The band gap, mean nearest-neighbour distance and surface energy of films with (010) faces that contain phosphorus compared

The band gap, mean nearest-neighbour distance and surface energy of 11 films with (010) faces that contain phosphorus were calculated with PBEsol in GPAW, and the results are collected in the following table.

\begin{tabular}{lrrrrr}
\hline
crystal & crystal structure & film & band gap (eV) & mean nearest-neighbour distance (Å) & surface energy (J/m²) \\
\hline
TaNbAsP(010) & Imm2 & 5.1 Å & 0.000 & 2.4875 & 2.9 \\
TaNb3AsP3(010) & Cm & 8.4 Å & 0.000 & 2.4695 & 2.9 \\
AlB3As2P2(010) & Cm & 6.8 Å & 0.335 & 2.0258 & 1.0 \\
MoAsP(010) & Cmc2\_1 & 17.2 Å & 0.000 & 2.3653 & 1.2 \\
Al2InP3(010) & Imm2 & 11.9 Å & 1.033 & 2.3779 & 1.0 \\
RuP2(010) & Pnnm & 11.7 Å & 0.413 & 2.2401 & 1.9 \\
Al2B3P5(010) & Cm & 6.8 Å & 0.687 & 2.0194 & 1.1 \\
ZrRuP(010) & Pnma & 5.8 Å & 0.000 & 2.4512 & 2.6 \\
Ta3As2P(010) & Imm2 & 5.1 Å & 0.000 & 2.5179 & 2.9 \\
Nb2AsP(010) & Pc & 9.6 Å & 0.000 & 2.4949 & 2.2 \\
In3SbAsP(010) & Cm & 6.5 Å & 0.303 & 2.6011 & 0.6 \\
\hline
\end{tabular}

Averaging the surface energy over the 3 crystals that contain tantalum gives 2.9 J/m², compared with 1.4 J/m² for the rest. If we order the crystals by band gap, the surface energy mostly decreases along the list, so a larger band gap tends to come with a lower surface energy. Al2B3P5(010) and In3SbAsP(010) go against this tendency. Al2B3P5(010) has the larger band gap (0.687 eV against 0.303 eV), yet its surface energy is higher: 1.1 J/m² against 0.6 J/m².